## Computed maximum shift of a host atom, gap between filled and empty levels and outward shift of the neighbours of tellurium vacancies

The table lists 18 tellurium vacancies. For each, it gives the maximum shift of a host atom, gap between filled and empty levels and outward shift of the neighbours. The values were calculated with PBE+D3(BJ) in VASP.

| crystal | crystal structure | defect | max. shift of a host atom (Å) | gap between filled and empty levels (eV) | mean outward shift of neighbours (Å) |
|---|---|---|---|---|---|
| Al2TeSe | R3m | Te vacancy, cell of 27 atoms | 0.52 | 0.771 | -0.44 |
| GaInTeSe | R3m | Te vacancy, +1% biaxial strain in the (0001) plane, cell of 27 atoms | 0.49 | 0.388 | -0.40 |
| InTe | P-6m2 | Te vacancy (site 2 of 2), cell of 31 atoms | 0.36 | 0.000 | -0.35 |
| In4TeSe2S | R3m | Te vacancy, cell of 31 atoms | 0.36 | 0.281 | -0.34 |
| Te | P3_221 | Te vacancy, cell of 26 atoms | 0.23 | 0.000 | -0.22 |
| Bi3SbTe6 | R3m | Te vacancy (site 4 of 6), cell of 29 atoms | 0.24 | 0.368 | -0.22 |
| Sb2Te3 | R-3m | Te vacancy (3-fold site), −1% biaxial strain in the (0001) plane, cell of 34 atoms | 0.22 | 0.000 | -0.20 |
| Sb4Te3Se3 | C2/m | Te vacancy (6-fold site), cell of 29 atoms | 0.29 | 0.000 | -0.20 |
| Bi2SbTe3 | P3m1 | Te vacancy (site 3 of 6), cell of 35 atoms | 0.30 | 0.061 | -0.18 |
| Sb2Te2S | P3m1 | Te vacancy (site 2 of 6), cell of 44 atoms | 0.32 | 0.022 | -0.18 |
| Sb4Te5Se | C2/m | Te vacancy (site 1 of 3), cell of 29 atoms | 0.36 | 0.166 | -0.17 |
| BiSb3Te6 | R3m | Te vacancy (site 4 of 6), cell of 29 atoms | 0.17 | 0.143 | -0.15 |
| WTeS | P-6m2 | Te vacancy, cell of 23 atoms | 0.19 | 0.000 | -0.15 |
| Sb2Te2Se | R3m | Te vacancy (3-fold site), cell of 34 atoms | 0.18 | 0.131 | -0.13 |
| BiSbTe3 | R3m | Te vacancy (next to 3 Sb), cell of 34 atoms | 0.13 | 0.244 | -0.12 |
| W2TeS3 | P3m1 | Te vacancy, cell of 23 atoms | 0.12 | 0.407 | -0.09 |
| Mo2TeSe3 | P3m1 | Te vacancy, cell of 23 atoms | 0.10 | 0.188 | -0.08 |
| InSbTe2Se | R3m | Te vacancy (next to 3 In), cell of 34 atoms | 0.29 | 0.000 | 0.28 |

We saw a tendency in the table. Where the maximum shift of a host atom was larger, the outward shift of the neighbours was mostly smaller. The Te vacancy in Sb4Te5Se went against this. Its maximum shift of a host atom was larger than that of the Te vacancy in Te (0.36 Å against 0.23 Å). Yet its outward shift of the neighbours was larger: -0.17 Å against -0.22 Å.